### Calculated band gaps for crystals that contain bromine

Using FLEUR with PBE, the band gaps were calculated for 7 crystals that contain bromine, and the results are collected in the table below. Unlike the other columns, the mean atomic mass was not calculated in the runs but simply worked out from the formula.

| crystal | mean atomic mass (u) | band gap (eV) |
|---|---|---|
| Sr2BrN (R-3m) | 67.29 | 1.819 |
| AgBr (rock salt) | 93.89 | 0.684 |
| CuBiBr4 (Cmmm) | 98.69 | 0.652 |
| Mn2BiBr (P-6m2) | 99.69 | 0.357 |
| Hg2BiBr (P3m1) | 172.52 | 0.000 |
| Hg4CBr4 (I4/mmm) | 126.00 | 0.000 |
| ZnHgBiBr (P3m1) | 138.71 | 0.000 |

The mean band gap is 0.000 eV for the 3 crystals that contain mercury and 0.878 eV for the others. On the whole, the mean atomic mass tends to be lower where the band gap is larger.